In this exercise we look at 17 crystals that contain germanium. Their minimum direct gaps were calculated with TPSS, using VASP 6.6.1, and are listed in the table. The crystal structures were relaxed beforehand with r2SCAN, a different method from the one used for these values. Mean atomic masses come straight from the formula, not from the calculations.

```
crystal      structure  minimum direct gap (eV)  mean atomic mass (u)
Si3GeO8             C2                      5.2                  23.7
Si2GeO6           C222                      5.1                  25.0
GeC2O6            C222                      4.6                  21.4
Ti2GeO6           C222                      3.9                  29.4
GeO2            P6_222                      3.6                  34.9
SiGeO4            Cmmm                      3.4                  27.5
Zr2HfGeO8         Amm2                      2.8                  46.8
Hf2GeO6          P-3m1                      2.4                  58.4
HfGe3O8           C2/m                      2.2                  43.7
La3AgGeS7         P6_3                      2.2                  68.5
Si4GeC5             Cm                      1.9                  24.5
TlGeI3            Cmcm                      1.8                 131.5
Ti2SiGeO8         Immm                      1.3                  27.0
GeSnO4            Cmmm                      1.2                  42.6
GeSn2N4         P2_1/m                      0.6                  52.3
Sc2GeTe2Se2      I-4m2                      0.4                  82.2
Ru2SiGe           P2_1                      0.3                  75.7
```

The minimum direct gap ranges from 0.3 eV for Ru2SiGe to 5.2 eV for Si3GeO8. In most cases, a crystal with a larger minimum direct gap has a lower mean atomic mass. The tendency does not hold for Zr2HfGeO8 and Ti2SiGeO8: Zr2HfGeO8 has the larger minimum direct gap, 2.8 eV against 1.3 eV, but a higher mean atomic mass, 46.8 u against 27.0 u. A second exception involves GeO2 and Si4GeC5. GeO2 has the larger minimum direct gap (3.6 eV against 1.9 eV), yet its mean atomic mass of 34.9 u is higher than the 24.5 u found for Si4GeC5.

Keep in mind that some of these crystals exist only on paper. Whether each of them can be made is not something these calculations tell us.